The table lists 15 films with (11-20) faces with their ionisation energy, band gap and electron affinity, calculated with PBE in VASP 6.6.1. A relaxation with r2SCAN preceded these calculations and fixed the structures.

<table>
<tr><th>crystal</th><th>crystal structure</th><th>film</th><th>ionisation energy (eV)</th><th>band gap (eV)</th><th>electron affinity (eV)</th></tr>
<tr><td>InP(11-20)</td><td>wurtzite</td><td>8.3 Å</td><td>5.37</td><td>1.5</td><td>3.9</td></tr>
<tr><td>BaNa2S2(11-20)</td><td>P-3m1</td><td>13.6 Å</td><td>4.37</td><td>2.5</td><td>1.9</td></tr>
<tr><td>Al2PN(11-20)</td><td>P3m1</td><td>3.5 Å</td><td>5.71</td><td>2.7</td><td>3.0</td></tr>
<tr><td>CdZnS2(11-20)</td><td>R3m</td><td>5.9 Å</td><td>5.92</td><td>2.0</td><td>3.9</td></tr>
<tr><td>Si3Ge2Sn(11-20)</td><td>P3m1</td><td>8.1 Å, H-capped</td><td>4.58</td><td>1.2</td><td>3.4</td></tr>
<tr><td>KClO3(11-20)</td><td>R3m</td><td>8.6 Å</td><td>6.49</td><td>5.4</td><td>1.1</td></tr>
<tr><td>AlGaIn3Sb5(11-20)</td><td>R3m</td><td>9.0 Å</td><td>4.63</td><td>0.8</td><td>3.9</td></tr>
<tr><td>Zr2HfS6(11-20)</td><td>P-3m1</td><td>7.0 Å</td><td>5.82</td><td>1.1</td><td>4.7</td></tr>
<tr><td>CdSe(11-20)</td><td>wurtzite</td><td>8.6 Å</td><td>5.82</td><td>1.6</td><td>4.2</td></tr>
<tr><td>GeSnTeSe(11-20)</td><td>R3m</td><td>4.2 Å</td><td>4.72</td><td>0.9</td><td>3.8</td></tr>
<tr><td>MgCdSeS(11-20)</td><td>P3m1</td><td>6.3 Å</td><td>6.12</td><td>2.4</td><td>3.7</td></tr>
<tr><td>CaCd2P2(11-20)</td><td>P-3m1</td><td>6.4 Å</td><td>4.46</td><td>0.5</td><td>4.0</td></tr>
<tr><td>CdHClO(11-20)</td><td>P6_3mc</td><td>9.1 Å</td><td>6.97</td><td>2.9</td><td>4.0</td></tr>
<tr><td>ScAlO3(11-20)</td><td>R3c</td><td>7.6 Å</td><td>6.53</td><td>3.7</td><td>2.8</td></tr>
<tr><td>MgZnO2(11-20)</td><td>R-3m</td><td>7.5 Å</td><td>4.71</td><td>0.7</td><td>4.0</td></tr>
</table>

The band gap and the ionisation energy tend to rise together: a larger band gap usually means a higher ionisation energy. For BaNa2S2(11-20) and Zr2HfS6(11-20), the band gap is 2.5 eV and 1.1 eV, and the ionisation energy is 4.37 eV and 5.82 eV. Here the crystal with the larger band gap has the lower ionisation energy, against the tendency. The 4 crystals that contain oxygen have a mean band gap of 3.2 eV, the others one of 1.6 eV.